### Calculated maximum atomic spin moments for crystals of space group Amm2

This table covers 12 crystals of space group Amm2. Their maximum atomic spin moments come from PBE calculations run in FLEUR MaX-R8.1. The crystal structures were relaxed beforehand with PBEsol. The mean atomic mass comes from the chemical formula, not from the calculations.

```
crystal     mean atomic mass (u)  max. spin moment of an atom (μB)
In2Co3Ni                    77.5                              1.50
Fe3Co5                      57.8                              2.53
Fe3Pd2Re3                  117.4                              1.93
Co5IrW2                    106.8                              0.56
Co4NiPd3                    76.7                              1.88
Mn2Fe5Co                    56.0                              2.18
CoNi2Pd3                    82.6                              2.04
Ta2VMn3Sn2                 101.9                              1.87
AlFe3Ni3Sb                  61.5                              2.03
Cr3Fe3Sn2                   70.1                              2.08
Fe3Ni5                      57.6                              2.52
Co3NiSn2                    78.8                              0.96
```

The largest maximum atomic spin moment in the table belongs to Fe3Co5, at 2.53 μB, and the smallest to Co5IrW2, at 0.56 μB. Where the maximum atomic spin moment is larger, the mean atomic mass is usually lower. Compare Fe3Pd2Re3 with Co3NiSn2: the maximum atomic spin moment is 1.93 μB against 0.96 μB, while the mean atomic mass is 117.4 u against 78.8 u, so Fe3Pd2Re3 has the higher mean atomic mass despite the larger maximum atomic spin moment. The 6 crystals that contain iron have a mean maximum atomic spin moment of 2.21 μB, the others one of 1.47 μB.